Here we collect the Fermi velocity and degree of spin polarisation near the Fermi level of 15 crystals that contain aluminium. The values come from calculations with PBEsol, run in GPAW.

| crystal | structure | mean Fermi velocity (×10⁵ m/s) | degree of spin polarisation (%) |
|---|---|---|---|
| LaMnAl2 | P4/mmm | 2.697 | 16.2 |
| MnAl2Cu | P4/mmm | 4.286 | 17.8 |
| AlCo2Ni | C2/m | 2.122 | 59.4 |
| AlCo | P4/nmm | 2.668 | 37.5 |
| MnAlAgPt | F-43m | 6.305 | 27.2 |
| AlFePtRh | Pmmm | 2.826 | 69.9 |
| AlCoAgPt | F-43m | 3.191 | 45.1 |
| NbAl2Co | P4/mmm | 3.516 | 19.1 |
| Al2FeRu | P4/mmm | 3.515 | 47.7 |
| AlCoNiCu | P4mm | 2.438 | 54.3 |
| AlCo2Ni | I4/mmm | 2.322 | 63.2 |
| MnAl2Ru | P4/mmm | 3.684 | 50.1 |
| VAlCo2 | Heusler | 2.351 | 82.9 |
| VAlFeCo | F-43m | 1.683 | 78.8 |
| AlFeCo2 | P4/mmm | 3.978 | 18.7 |

- The degree of spin polarisation near the Fermi level ranges from 16.2 % for LaMnAl2 to 82.9 % for VAlCo2.
- In most cases, a higher Fermi velocity comes with a lower degree of spin polarisation near the Fermi level.
- An exception is MnAl2Ru. Its Fermi velocity of 3.684 ×10⁵ m/s is higher than the 2.697 ×10⁵ m/s of LaMnAl2. Its degree of spin polarisation near the Fermi level of 50.1 % is higher than the 16.2 % of LaMnAl2.
- AlFePtRh likewise goes against the tendency when set beside AlCoNiCu. Its Fermi velocity of 2.826 ×10⁵ m/s exceeds the 2.438 ×10⁵ m/s of AlCoNiCu. However, the degree of spin polarisation near the Fermi level of AlFePtRh is higher: 69.9 %, against 54.3 % for AlCoNiCu.
- We can split the table in two. The 4 crystals that contain manganese average 27.8 % in degree of spin polarisation near the Fermi level. The others average 52.4 %.